**Computed distance to the site's neighbours, substitution energy, change in volume per atom and density of states near the Fermi level of point defects in crystals that contain nitrogen**

For 9 point defects in crystals that contain nitrogen, the distance to the site's neighbours, substitution energy, change in volume per atom and density of states near the Fermi level were calculated with PBEsol in VASP. The results are given below.

```
crystal    crystal structure                      defect  mean distance to neighbours (Å)  substitution energy (eV)  change in volume (%)  DOS within 0.4 eV of the Fermi level (states/eV per atom)
TaMoCN                   R3m  Ge-doped, cell of 28 atoms                           2.5048                      2.77                 4.369                                                      0.394
Ti2CN                 P4/mmm  Ge-doped, cell of 32 atoms                           2.3123                      4.33                 4.156                                                      0.337
WN                    P6_3mc  In-doped, cell of 32 atoms                           2.3137                      3.46                 1.485                                                      0.406
WMoN2                   P3m1  In-doped, cell of 32 atoms                           2.2707                      3.39                 1.343                                                      0.359
TiMoN2                 P-3m1   B-doped, cell of 36 atoms                           2.1799                      3.06                 1.119                                                      0.433
Zr2HfTiN2               Amm2   C-doped, cell of 24 atoms                           2.2199                      2.07                 0.693                                                      0.532
HfTi3C3N                 R3m  Zr-doped, cell of 32 atoms                           2.2400                      0.29                 0.270                                                      0.200
ZrMoN2                 P-6m2   C-doped, cell of 36 atoms                           2.2593                      0.98                 0.214                                                      0.517
ZrHfCN                   R3m  Ti-doped, cell of 28 atoms                           2.2516                      0.44                -1.371                                                      0.248
```

The largest and smallest values of substitution energy are found for Ge-doped Ti2CN (4.33 eV) and Zr-doped HfTi3C3N (0.29 eV) respectively. Ranked by substitution energy, the crystals largely follow the same ranking in change in volume per atom, but the match is not exact.

One exception is In-doped WN compared with Ge-doped TaMoCN. Its substitution energy of 3.46 eV exceeds the 2.77 eV of Ge-doped TaMoCN, while its change in volume per atom of 1.485 % is smaller than the 4.369 % of Ge-doped TaMoCN. Averaged over the 3 crystals that contain hafnium, the substitution energy is 0.93 eV. For the rest of the table the mean is 3.00 eV.

Defect energies are given for neutral defects, with atoms exchanged with the pure elements.